## Computed band gap and effective electron mass of selected crystals of space group Cm

This table reports calculated band gap and effective electron mass for 10 crystals of space group Cm. The calculations used LDA in VASP 6.6.1. Geometries were taken from a prior relaxation with r2SCAN. The mean atomic mass is not a result of the calculations but follows directly from the chemical formula.

| crystal | band gap (eV) | mean atomic mass (u) | electron mass (mₑ) |
|---|---|---|---|
| AlGaIn4N6 | 0.6 | 53.34 | 0.1 |
| Y2SiGeO7 | 4.3 | 35.50 | 0.5 |
| YScO3 | 3.7 | 36.37 | 2.2 |
| InAlN2 | 1.2 | 42.45 | 0.2 |
| Al4GaInN6 | 2.3 | 31.38 | 0.3 |
| K2Na2H4SeS3 | 2.6 | 25.28 | 0.3 |
| YGaIn4N6 | 0.6 | 58.50 | 0.1 |
| LuY2ScO6 | 3.8 | 49.37 | 1.5 |
| Ba4Y2ScInSe10 | 1.3 | 93.15 | 0.4 |
| CaCu2SnSe3S | 0.4 | 69.36 | 0.1 |

Crystals with a larger effective electron mass tend to have a larger band gap. The tendency does not hold for YScO3 relative to Y2SiGeO7: with 2.2 mₑ against 0.5 mₑ, YScO3 has the larger effective electron mass, but its band gap of 3.7 eV is smaller than that of Y2SiGeO7, 4.3 eV. Among the entries, the largest band gap belongs to Y2SiGeO7, at 4.3 eV, and the smallest to CaCu2SnSe3S, at 0.4 eV.